### Calculated density and maximum zone-centre phonon frequency without LO shift of crystals that contain molybdenum

Calculated with MACE-MPA-0+D3(BJ) in MACE, the density and maximum zone-centre phonon frequency without LO shift of 9 crystals that contain molybdenum are collected in the table below.

```
crystal           density (g/cm³)  max. phonon at Γ, no LO shift (cm⁻¹)
Mo3Te2Se3S (Cm)              6.96                                369.61
Mo4SeS7 (P3m1)               5.27                                485.09
WMoTe2Se2 (P3m1)             8.58                                309.65
Mo2SeS3 (P3m1)               5.55                                478.80
WMo2Se6 (Cm)                 7.73                                328.86
Mo2TeSeS2 (P3m1)             6.45                                422.20
W3MoTe8 (Pmm2)               9.34                                249.58
WMoTeSe3 (C2/m)              8.26                                302.52
Mo4Te2SeS5 (Cm)              6.09                                421.13
```

Density ranges from 5.27 g/cm³ for Mo4SeS7 up to 9.34 g/cm³ for W3MoTe8. Crystals with a higher density mostly have a lower maximum zone-centre phonon frequency without LO shift, though not in every case. One exception: WMoTe2Se2 has the higher density (8.58 g/cm³ against 8.26 g/cm³ for WMoTeSe3), yet its maximum zone-centre phonon frequency without LO shift (309.65 cm⁻¹) is higher than that of WMoTeSe3 (302.52 cm⁻¹).